Crystals that contain sulfur: shear modulus and band gap

For 7 crystals that contain sulfur we calculated shear modulus and band gap with r2SCAN, using the unnamed plane-wave code, and collected the results in the table.

| crystal | structure | shear modulus (GPa) | band gap (eV) |
|---|---|---|---|
| TaPbS2 | P6_3/mmc | 29 | 0.00 |
| Ti2NiS4 | C2/m | 57 | 0.00 |
| Zr3TeS2 | R32 | 71 | 0.00 |
| Cd2HgSe2S | I-4m2 | 15 | 0.50 |
| Zn5CdTe5S | P3m1 | 22 | 0.67 |
| Zn5CdS6 | P3m1 | 30 | 2.18 |
| Na2H6SeSO10 | P1 | 13 | 4.80 |

There is a tendency for the shear modulus to be lower in crystals whose band gap is larger. Zn5CdS6 and Cd2HgSe2S go against this. The band gap is 2.18 eV for Zn5CdS6 and 0.50 eV for Cd2HgSe2S, while the shear modulus is 30 GPa for Zn5CdS6 and 15 GPa for Cd2HgSe2S, so Zn5CdS6 has the higher shear modulus despite its larger band gap.